Here is a table of 7 crystals that contain sulfur with their formation energy and electronic permittivity, all calculated with PBEsol in Quantum ESPRESSO.

| crystal | structure | formation energy (eV/atom) | electronic relative permittivity |
|---|---|---|---|
| CaS | rock salt | -2.2264 | 5.209 |
| BaNa4S2Br2 | P4/mmm | -1.4228 | 3.282 |
| Rb2S | P6_3/mmc | -0.9773 | 3.932 |
| MgZnSeS | P3m1 | -0.9703 | 5.560 |
| Zn3CdSeS3 | Pm | -0.7246 | 6.428 |
| BeS | rock salt | -0.6247 | 9.205 |
| CuBS2 | I-42d | -0.4276 | 8.674 |

On the whole, the formation energy rises along with the electronic permittivity: where the electronic permittivity is higher, the formation energy is usually higher too. CaS and BaNa4S2Br2 are a case where the trend breaks. Although CaS has the higher electronic permittivity, at 5.209 versus 3.282, its formation energy is lower, at -2.2264 eV/atom versus -1.4228 eV/atom. At the top end of the formation energy column sits CuBS2 with -0.4276 eV/atom. At the bottom end sits CaS with -2.2264 eV/atom.